Below are the outward shift of the neighbours and maximum gap near the Fermi level of 10 point defects in crystals that contain tellurium. None of these numbers are measured. They come from PBE calculations done in VASP 6.6.1.

| crystal | crystal structure | defect | mean outward shift of neighbours (Å) | max. gap near the Fermi level (eV) |
|---|---|---|---|---|
| Cd2TeSe | P3m1 | Te-on-Se antisite, cell of 36 atoms | 0.129 | 0.25 |
| Be4TeO7 | F-43m | Be vacancy, cell of 47 atoms | 0.095 | 1.23 |
| BiSbTe2Se | – | Te-on-Se antisite, sheet, cell of 35 atoms | 0.094 | 0.72 |
| ZnCd2TeSe2 | P3m1 | Zn-on-Te antisite, cell of 24 atoms | 0.063 | 0.79 |
| TeSe2 | P4_32_12 | Se-on-Te antisite, cell of 24 atoms | -0.060 | 0.49 |
| HgZnTe2 | P-4m2 | Te vacancy, cell of 31 atoms | -0.099 | 0.69 |
| MgTe | wurtzite | Mg vacancy, −0.75% biaxial strain in the (0001) plane, cell of 35 atoms | -0.102 | 2.16 |
| Zn3Te2Se | P3m1 | Se-on-Te antisite (site 1 of 2), cell of 24 atoms | -0.119 | 0.55 |
| Mg4Te3S | P3m1 | Mg vacancy (site 3 of 4), cell of 31 atoms | -0.137 | 1.70 |
| Cd4TeSe2S | P3m1 | Se vacancy (site 2 of 2), cell of 31 atoms | -0.208 | 0.53 |

For these crystals, knowing the maximum gap near the Fermi level does not help much in guessing the outward shift of the neighbours. The outward shift of the neighbours is largest for the Te-on-Se antisite in Cd2TeSe, with 0.129 Å, and smallest for the Se vacancy in Cd4TeSe2S, with -0.208 Å.